Listed below are 6 point defects in crystals that contain sulfur with their maximum gap near the Fermi level and outward shift of the neighbours, calculated in SIESTA at the vdW-DF-cx level.

| crystal | crystal structure | defect | max. gap near the Fermi level (eV) | mean outward shift of neighbours (Å) |
|---|---|---|---|---|
| ZrHfS4 | P-3m1 | Hf vacancy, +1.5% biaxial strain in the (0001) plane, cell of 23 atoms | 0.75 | -0.28 |
| Cd2HgSeS2 | P3m1 | Se vacancy, +1.6% biaxial strain in the (0001) plane, cell of 23 atoms | 1.28 | -0.24 |
| MgCdS2 | R-3m | Mg-on-Cd antisite, cell of 28 atoms | 1.51 | -0.05 |
| W3MoS8 | Imm2 | S vacancy (site 4 of 4), cell of 23 atoms | 0.22 | -0.03 |
| BiSb3Te4S2 | Cm | Te-on-Sb antisite (site 2 of 3), cell of 30 atoms | 0.23 | 0.12 |
| CdZnS2 | P3m1 | Cd-on-Zn antisite (site 2 of 2), cell of 32 atoms | 1.43 | 0.13 |

No consistent trend connects the maximum gap near the Fermi level with the outward shift of the neighbours here. The mean maximum gap near the Fermi level is 1.41 eV among the 3 crystals that contain cadmium and 0.40 eV among the others.